## Calculated formation energies of crystals of space group Pnma

The table below lists the formation energies of 16 crystals of space group Pnma, calculated with LDA in SIESTA 5.4.2. The mean atomic mass is derived from the formula alone and is included for reference.

```
crystal   mean atomic mass (u)  formation energy (eV/atom)
TaFeP                       89                      -1.023
MgGeO3                      29                      -2.388
MgSiO3                      20                      -3.136
LiFePO4                     23                      -2.266
TiSi                        38                      -0.871
LiZnF3                      26                      -2.818
LiFeAsO4                    29                      -1.646
ZrSi                        60                      -1.044
Pt2Ge                      154                      -0.330
WP                         107                      -0.476
LiNiP                       32                      -0.733
NiSi                        43                      -0.609
LiFeNO4                     20                      -1.230
K2SnO3                      41                      -1.920
HfSi                       103                      -0.925
NaMgF3                      21                      -3.677
```

Crystals with a higher formation energy generally have a higher mean atomic mass as well, although the trend is not without exceptions. LiNiP and ZrSi go against this tendency. LiNiP has the higher formation energy (-0.733 eV/atom against -1.044 eV/atom), yet its mean atomic mass is lower (32 u against 60 u).

A second departure from the trend is found for LiFeNO4 and MgGeO3. Although the formation energy of LiFeNO4 is higher (-1.230 eV/atom compared with -2.388 eV/atom), its mean atomic mass is lower, at 20 u against 29 u for MgGeO3. Of the crystals listed, Pt2Ge has the highest formation energy (-0.330 eV/atom) and NaMgF3 the lowest (-3.677 eV/atom). The 3 crystals that contain magnesium have a mean formation energy of -3.067 eV/atom, compared with -1.222 eV/atom for the rest.